## Computed degree of spin polarisation near the Fermi level and mean nearest-neighbour distance of crystals of space group P3m1

We calculated the degree of spin polarisation near the Fermi level and mean nearest-neighbour distance of 8 crystals of space group P3m1 with rVV10 in VASP, and the table collects the results.

```
crystal,degree of spin polarisation (%),mean nearest-neighbour distance (Å)
Mg2FeBr5Cl,100,2.646
Ti2MnSe2S4,24,2.444
TaReTeSe3,10,2.632
ReMoSe3S,4,2.529
ReWTe2Se2,39,2.640
Re2TeS3,8,2.484
Cd2FeBr5Cl,100,2.743
In3Co2Au3,30,2.652
```

- Crystals with a higher degree of spin polarisation near the Fermi level mostly have a larger mean nearest-neighbour distance as well.
- The tendency does not hold for Ti2MnSe2S4 and ReMoSe3S. Although Ti2MnSe2S4 has the higher degree of spin polarisation near the Fermi level, 24 % compared with 4 %, its mean nearest-neighbour distance of 2.444 Å is smaller than the 2.529 Å of ReMoSe3S.
- Of all entries, Cd2FeBr5Cl has the largest mean nearest-neighbour distance (2.743 Å) and Ti2MnSe2S4 has the smallest (2.444 Å).